# Crystals that contain silver, calculated minimum optical phonon frequency, Fermi velocity and formation energy

The minimum optical phonon frequency, Fermi velocity and formation energy given here for 6 crystals that contain silver come from PBEsol calculations in VASP 6.6.1.

| crystal | min. optical phonon at Γ (cm⁻¹) | mean Fermi velocity (×10⁵ m/s) | formation energy (eV/atom) |
|---|---|---|---|
| Al3Ag (Cu3Au type) | 97 | 12.9 | 0.0197 |
| CuAg (WC type) | 95 | 11.1 | 0.1305 |
| AlCuAg (Pmmm) | -69 | 9.2 | 0.2579 |
| AlNiAg2 (F-43m) | 138 | 8.6 | -0.0792 |
| AgPd (WC type) | 81 | 6.8 | -0.0427 |
| NiCu2Ag (P-3m1) | 63 | 5.4 | 0.1294 |

As a rule, the minimum optical phonon frequency is lower where the formation energy is higher. Al3Ag and AgPd run against the tendency. Al3Ag has the higher formation energy, 0.0197 eV/atom against -0.0427 eV/atom, yet the higher minimum optical phonon frequency, 97 cm⁻¹ against 81 cm⁻¹.

Negative entries in the phonon table denote imaginary frequencies. Their presence shows that the structure is not stable in this form.